This table collects calculated values of band gaps for 6 crystals of space group Pmn2_1. The calculations used WC as implemented in PySCF. The calculations start from structures relaxed with another method, r2SCAN. The formula alone fixes the mean atomic mass listed in the table.

```
crystal	mean atomic mass (u)	band gap (eV)
AlHO2	15.00	5.87
YHO2	30.48	4.75
LuHO2	51.99	4.33
GaHO2	25.68	3.24
InHO2	36.96	1.82
InAgSe2	95.16	0.00
```

Among these crystals, AlHO2 reaches the largest band gap. The crystal with the smallest band gap is InAgSe2. The band gap mostly falls as the mean atomic mass rises. The tendency does not hold for YHO2 and GaHO2. Although the mean atomic mass is higher for YHO2, at 30.48 u compared with 25.68 u, its band gap of 4.75 eV is larger than the 3.24 eV of GaHO2. The series AlHO2 5.87 eV, GaHO2 3.24 eV, InHO2 1.82 eV replaces one element by its heavier homologues. Each replacement lowers the band gap.